The table below lists the lattice parameter a, Debye temperature and elastic constant C11 of 7 crystals with the rock-salt structure that contain arsenic, all calculated with PET-MAD-S 1.6 in UPET 0.3.1.

```
crystal   a (Å)  elastic Debye temperature (K)  C11 (GPa)
LaAs     6.1532                          289.7        157
YAs      5.8203                          349.6        180
AlAs     5.2721                          415.1        173
SnAs     5.7613                          266.7        139
InAs     5.6862                          245.1        133
GaAs     5.3242                          294.9        166
TiAs     5.1781                          445.9        266
```

The elastic constant C11 spans a range from 133 GPa for InAs up to 266 GPa for TiAs. On the whole, the Debye temperature is higher where the elastic constant C11 is higher. This is a tendency, not a strict law. One departure from the rule is found in YAs, whose elastic constant C11 of 180 GPa is higher than the 173 GPa of AlAs, while its Debye temperature of 349.6 K is lower than the 415.1 K of AlAs. Consider the series AlAs 173 GPa, GaAs 166 GPa, InAs 133 GPa. One element is replaced by the next one down its group, and each time the elastic constant C11 decreases.